The table summarizes PBE results from GPAW 26.7.0 for the minimum optical phonon frequency and volume per atom of 9 crystals that contain magnesium.

```
crystal                min. optical phonon at Γ (cm⁻¹)  volume per atom (Å³)
KMgSb (P4/nmm)                                      74                32.322
Mg2Bi (antifluorite)                               140                30.207
MgCdTeS (P3m1)                                      40                29.642
MgZnSe2 (P-4m2)                                     73                25.187
LaMgAlAu (F-43m)                                    77                23.269
LiMgSn (half-Heusler)                              147                22.165
MgHfO3 (P4mm)                                       88                14.084
MgGeN2 (P3m1)                                      157                12.348
Mg3ZnO4 (C2/m)                                     146                 9.745
```

The volume per atom spans from 9.745 Å³ for Mg3ZnO4 up to 32.322 Å³ for KMgSb. Broadly, crystals with a higher minimum optical phonon frequency tend to have a smaller volume per atom. Not every crystal follows this pattern. Compare KMgSb and MgCdTeS, whose minimum optical phonon frequency values are 74 cm⁻¹ and 40 cm⁻¹, respectively. Although the minimum optical phonon frequency of KMgSb is higher, its volume per atom (32.322 Å³) is larger than that of MgCdTeS (29.642 Å³).